## Calculated minimum direct gaps of crystals with the cubic perovskite structure

We look at the minimum direct gaps of 17 crystals with the cubic perovskite structure. The numbers are calculated, not measured. The method is LDA, and the program is FLEUR. The geometries come from an earlier relaxation with PBEsol. The mean atomic mass follows from the formula, not from the calculations.

\begin{tabular}{lrr}
\hline
crystal & minimum direct gap (eV) & mean atomic mass (u) \\
\hline
BaSnO3 & 1.15 & 61 \\
CsPbI3 & 1.18 & 144 \\
TlPbBr3 & 1.34 & 130 \\
PbTiO3 & 1.55 & 61 \\
BaTiO3 & 1.84 & 47 \\
PbZrO3 & 2.35 & 69 \\
HfPbO3 & 2.37 & 87 \\
SnPbO3 & 2.37 & 75 \\
NaNbO3 & 2.38 & 33 \\
KPbF3 & 2.76 & 61 \\
LaScO3 & 2.76 & 46 \\
BaZrO3 & 3.32 & 55 \\
SrZrO3 & 3.53 & 45 \\
LaAlO3 & 3.54 & 43 \\
LaGaO3 & 3.58 & 51 \\
KMgCl3 & 4.64 & 34 \\
BaLiF3 & 6.59 & 40 \\
\hline
\end{tabular}

- The largest minimum direct gap in the table is that of BaLiF3. The smallest is that of BaSnO3.
- The mean atomic mass and the minimum direct gap tend to move in opposite directions. A higher mean atomic mass mostly comes with a smaller minimum direct gap.
- One exception is LaGaO3 against NaNbO3. LaGaO3 has the higher mean atomic mass (51 u against 33 u). Yet its minimum direct gap is larger: 3.58 eV against 2.38 eV.
- The mean minimum direct gap is 1.99 eV for the 7 crystals that contain lead. It is 3.33 eV for the others.